Minimum optical phonon frequency and transverse speed of sound of crystals that contain lithium

The table below lists the minimum optical phonon frequency and transverse speed of sound of 10 crystals that contain lithium, all calculated with PET-MAD-S 1.6 in UPET 0.3.1.

\begin{tabular}{lrr}
\hline
crystal & min. optical phonon at Γ (cm⁻¹) & transverse speed of sound (km/s) \\
\hline
LiBiBr6 (R-3) & 35 & 0.861 \\
Ac4LiHgGe2 (R-3m) & 46 & 0.939 \\
LiInPtSn (F-43m) & 88 & 1.298 \\
Li2PbF6 (P321) & 45 & 1.958 \\
Li3BiO4 (Pmn2\_1) & 71 & 2.466 \\
Li6CdCl8 (Fm-3m) & 83 & 2.701 \\
LiAl2AgS4 (I-4) & 67 & 2.709 \\
Sr2Li2AsP (Pmm2) & 73 & 2.780 \\
LiAlSn (half-Heusler) & 261 & 3.172 \\
LiNbO3 (R3c) & 159 & 3.667 \\
\hline
\end{tabular}

In most cases, a crystal whose transverse speed of sound is higher also has a higher minimum optical phonon frequency. Compare LiAl2AgS4 with LiInPtSn. Although LiAl2AgS4 has the higher transverse speed of sound of the two (2.709 km/s and 1.298 km/s), its minimum optical phonon frequency of 67 cm⁻¹ is lower than the 88 cm⁻¹ of LiInPtSn. The highest minimum optical phonon frequency in this table is that of LiAlSn, 261 cm⁻¹, while the lowest is that of LiBiBr6, 35 cm⁻¹.